# Calculated values of density, mean nearest-neighbour distance and formation energy across crystals of space group P3m1 that contain carbon

The table below lists the density, mean nearest-neighbour distance and formation energy of 14 crystals of space group P3m1 that contain carbon, calculated with PBEsol in VASP 6.6.1. Note on the mean atomic mass: it follows from the composition and is not an output of the calculations.

| crystal | density (g/cm³) | mean nearest-neighbour distance (Å) | mean atomic mass (u) | formation energy (eV/atom) |
|---|---|---|---|---|
| HfGe3Pb5C3 | 9.1 | 2.4796 | 122.37 | 0.98 |
| Zr3Nb3C4 | 7.0 | 2.2026 | 60.04 | -0.57 |
| HfNbW4C6 | 14.0 | 2.1830 | 89.90 | -0.16 |
| HfTiMo2CN3 | 9.5 | 2.1682 | 59.04 | -0.84 |
| ZrVWC3 | 9.6 | 2.1611 | 60.34 | -0.42 |
| TiMo3CN3 | 8.2 | 2.1450 | 48.72 | -0.83 |
| Ti2NbCN2 | 6.4 | 2.1254 | 38.11 | -1.45 |
| Si3Ge3C2 | 4.5 | 2.0913 | 40.77 | 0.43 |
| HfSiGeC | 6.8 | 2.0852 | 72.80 | -0.11 |
| SiGeSn3C3 | 6.1 | 2.0339 | 61.61 | 0.43 |
| TiWC2 | 8.9 | 2.0315 | 63.93 | 0.10 |
| Si2Ge3C3 | 4.5 | 1.9929 | 38.76 | 1.05 |
| PtSi5SnC5 | 5.8 | 1.9309 | 42.86 | 0.01 |
| Mo2Si3C5 | 5.0 | 1.9148 | 33.62 | 0.18 |

The largest mean nearest-neighbour distance in the table belongs to HfGe3Pb5C3, at 2.4796 Å, and the smallest to Mo2Si3C5, at 1.9148 Å. Crystals with a larger mean nearest-neighbour distance generally have a higher density as well, although the trend is not without exceptions. The tendency does not hold for Ti2NbCN2 and TiWC2. The mean nearest-neighbour distance is 2.1254 Å for Ti2NbCN2 and 2.0315 Å for TiWC2, while the density is 6.4 g/cm³ and 8.9 g/cm³ respectively, so the density of Ti2NbCN2 is lower. For Zr3Nb3C4, the mean nearest-neighbour distance is 2.2026 Å and the density 7.0 g/cm³. For HfNbW4C6, the figures are 2.1830 Å and 14.0 g/cm³, so a similar mean nearest-neighbour distance comes with a clearly different density.